Below are 6 point defects in crystals that contain selenium with their distance to the site's neighbours and density of states near the Fermi level. All values were calculated with LDA using VASP.

| crystal | crystal structure | defect | mean distance to neighbours (Å) | DOS within 0.4 eV of the Fermi level (states/eV per atom) |
|---|---|---|---|---|
| LaSe | rock salt | N-doped, cell of 32 atoms | 2.668 | 0.552 |
| VTeSe | – | 14.3% Ta, sheet | 2.646 | 0.733 |
| NbSe2 | – | 4.17% As, sheet | 2.579 | 0.706 |
| In2Pd8Se | P4/mmm | 12.5% Sn | 2.786 | 0.357 |
| Pt2Se3S | P3m1 | 16.7% Sb | 2.598 | 0.273 |
| ZnHgTeSe | R3m | 14.3% Au | 2.616 | 0.138 |

The distance to the site's neighbours of In2Pd8Se with 12.5% Sn is the largest in the table, at 2.786 Å, and that of NbSe2 with 4.17% As the smallest, at 2.579 Å. The distance to the site's neighbours does not follow the density of states near the Fermi level in any clear way here.